A table of point defects in crystals that contain copper and their substitution energy and distance to the site's neighbours

For a first look at point defects in crystals that contain copper, the table shows the substitution energy and distance to the site's neighbours of 12 of them, as calculated with SevenNet-l3i5 in SevenNet 0.13.0.

| crystal | crystal structure | defect | substitution energy (eV) | mean distance to neighbours (Å) |
|---|---|---|---|---|
| ScCuSi | P-62m | Ti-doped, cell of 27 atoms | 0.36 | 2.965 |
| Ni4CuAuSn2 | R-3m | Al-doped, cell of 32 atoms | 0.22 | 2.929 |
| NbCuPd6 | P4/mmm | Co-doped, cell of 32 atoms | 0.89 | 2.775 |
| Zr2CuSb3 | P-4m2 | Ge-doped, cell of 24 atoms | 0.32 | 2.775 |
| CdCu2SnTe4 | I-42m | Zn-doped, cell of 32 atoms | -0.62 | 2.701 |
| Cr4AlCuS8 | F-43m | Cd-doped, cell of 28 atoms | 1.46 | 2.624 |
| Zn2GaCuSe4 | I-42m | Mg-doped, cell of 32 atoms | -1.57 | 2.593 |
| CuI | zinc blende | Br-doped, cell of 32 atoms | -0.08 | 2.568 |
| Be2Cu | cubic Laves | Zn-doped, cell of 24 atoms | 0.42 | 2.557 |
| MnCu2SnS4 | I-42m | Cd-doped, cell of 32 atoms | -0.29 | 2.547 |
| Cr2CuSe4 | spinel | Fe-doped, cell of 28 atoms | 0.41 | 2.410 |
| LaCuSeO | P4/nmm | Zr-doped, cell of 32 atoms | 1.57 | 2.089 |

Of all the crystals in the table, Zr-doped LaCuSeO has the highest substitution energy, 1.57 eV, and Mg-doped Zn2GaCuSe4 has the lowest, -1.57 eV. If you compare the distance to the site's neighbours with the substitution energy, no clear pattern shows up in this table. For Cd-doped Cr4AlCuS8, the distance to the site's neighbours is 2.624 Å and the substitution energy is 1.46 eV. For Mg-doped Zn2GaCuSe4, the distance to the site's neighbours is close at 2.593 Å, but the substitution energy is clearly different at -1.57 eV. We treat every defect as neutral, with energies given for atoms exchanged with the pure elements.